Table of maximum atomic spin moment and density of states near the Fermi level for crystals that contain palladium

The table lists maximum atomic spin moment and density of states near the Fermi level for 11 crystals that contain palladium, calculated with vdW-DF in SIESTA. These calculations start from structures that had already been relaxed with PBE.

| crystal | max. spin moment of an atom (μB) | DOS within 0.2 eV of the Fermi level (states/eV per atom) |
|---|---|---|
| Mn2CoPd (P-6m2) | 3.6 | 0.600 |
| FePd3 (Fm-3m) | 3.4 | 0.655 |
| FePd3 (Cu3Au type) | 3.4 | 0.842 |
| FePd3 (I4/mmm) | 3.3 | 0.683 |
| FePd (R-3m) | 3.0 | 0.905 |
| Co4CuPd (P4/mmm) | 1.8 | 1.470 |
| CoNi2Pd (P-6m2) | 1.7 | 1.272 |
| CrPd3 (R-3m) | 1.7 | 1.221 |
| NiPd (R-3m) | 0.8 | 1.638 |
| Ni2PdPt (P4mm) | 0.7 | 1.407 |
| Ti4CuPd (P4/mmm) | 0.4 | 1.623 |

There is a tendency for the density of states near the Fermi level to be lower in crystals whose maximum atomic spin moment is larger. Compare Co4CuPd with CoNi2Pd. With 1.8 μB, Co4CuPd has a larger maximum atomic spin moment than CoNi2Pd (1.7 μB), and still its density of states near the Fermi level of 1.470 states/eV per atom is higher than that of CoNi2Pd, which is 1.272 states/eV per atom.